### Computed maximum shift of a host atom and defect formation energy of selected point defects in crystals that contain selenium

Below are the maximum shift of a host atom and defect formation energy of 16 point defects in crystals that contain selenium. The values are results of r2SCAN+D3(BJ) calculations carried out with the unnamed code.

| crystal | crystal structure | defect | max. shift of a host atom (Å) | defect formation energy (eV) |
|---|---|---|---|---|
| Bi3Se4 | R-3m | Bi-on-Se antisite (3-fold site), cell of 28 atoms | 0.17 | -0.364 |
| ZrSnSe2S2 | P3m1 | Sn-on-Se antisite (next to 3 Sn), cell of 24 atoms | 0.12 | 2.001 |
| Zr2SeS3 | P3m1 | Se-on-S antisite (site 3 of 3), cell of 54 atoms | 0.03 | 0.495 |
| NbSeS | Pm | Se-on-S antisite (site 2 of 2), cell of 36 atoms | 0.04 | 0.456 |
| Nb2Se3S | P3m1 | B interstitial, cell of 25 atoms | 0.16 | 0.442 |
| TeSe | P2 | Cu interstitial, cell of 25 atoms | 0.40 | 0.726 |
| TaMoSeS3 | P3m1 | Mo vacancy, cell of 23 atoms | 0.08 | 6.970 |
| NbWSe4 | P-6m2 | Se interstitial, cell of 55 atoms | 1.20 | 2.223 |
| Bi4Te3Se3 | R3m | Se vacancy (site 1 of 3), cell of 29 atoms | 0.26 | 2.353 |
| Hf3Se5S | P3m1 | H interstitial, cell of 37 atoms | 0.11 | 1.012 |
| WMoSe2S2 | Cm | S-on-W antisite, cell of 36 atoms | 0.40 | 6.334 |
| MoSeS | P-6m2 | S-on-Mo antisite (next to 6 Se), cell of 24 atoms | 0.10 | 5.507 |
| Se | P3_121 | H interstitial, cell of 28 atoms | 0.30 | 1.082 |
| Hf3SnSe8 | P-3m1 | Hf vacancy, cell of 35 atoms | 0.13 | 8.216 |
| HfTaTeSe3 | Pm | Hf vacancy (next to 3 Se and 3 Te), cell of 23 atoms | 0.33 | 3.927 |
| Ga3InSe2S2 | P3m1 | Se vacancy (site 2 of 2), cell of 31 atoms | 0.19 | 3.296 |

The values show no clear connection between defect formation energy and maximum shift of a host atom. The maximum shift of a host atom is largest for the Se interstitial in NbWSe4 (1.20 Å) and smallest for the Se-on-S antisite in Zr2SeS3 (0.03 Å).

The defects are neutral, and their energies are for atoms exchanged with the pure elements.